Results for point defects in crystals that contain platinum: distance to the site's neighbours and density of states near the Fermi level

For 9 point defects in crystals that contain platinum, the distance to the site's neighbours and density of states near the Fermi level were calculated with PBEsol using VASP, and the results are collected in the table below.

| crystal | crystal structure | defect | mean distance to neighbours (Å) | DOS within 0.4 eV of the Fermi level (states/eV per atom) |
|---|---|---|---|---|
| Fe6PdPt | P4/mmm | 16.7% Ru | 2.60 | 1.246 |
| CoNiPt | P3m1 | 11.1% Cu | 2.59 | 1.173 |
| Ni2Pt | P-3m1 | 25% Al | 2.60 | 1.137 |
| Fe4CoNiPt2 | Amm2 | 12.5% Ga | 2.57 | 1.058 |
| FeNiPt | P3m1 | 25% Cu | 2.61 | 0.967 |
| HgPt3 | Cu3Au type | Au-doped, cell of 32 atoms | 2.81 | 0.880 |
| Pt2SiGe | P2_1/m | 25% Zn | 2.71 | 0.282 |
| NiPtSi2 | Pmn2_1 | 12.5% In | 2.68 | 0.267 |
| PdPtGe | Pm | 16.7% Zn | 2.75 | 0.191 |

- Fe6PdPt with 16.7% Ru tops the table for density of states near the Fermi level with 1.246 states/eV per atom, while PdPtGe with 16.7% Zn comes last with 0.191 states/eV per atom.
- There is a broad tendency for a higher density of states near the Fermi level to go with a smaller distance to the site's neighbours.
- Compare Fe6PdPt with 16.7% Ru with Fe4CoNiPt2 with 12.5% Ga: the former has the higher density of states near the Fermi level, at 1.246 states/eV per atom against 1.058 states/eV per atom, but its distance to the site's neighbours of 2.60 Å is larger than the 2.57 Å of Fe4CoNiPt2 with 12.5% Ga.
- Averaged over the 3 crystals that contain iron, the density of states near the Fermi level is 1.090 states/eV per atom. The remaining crystals average 0.655 states/eV per atom.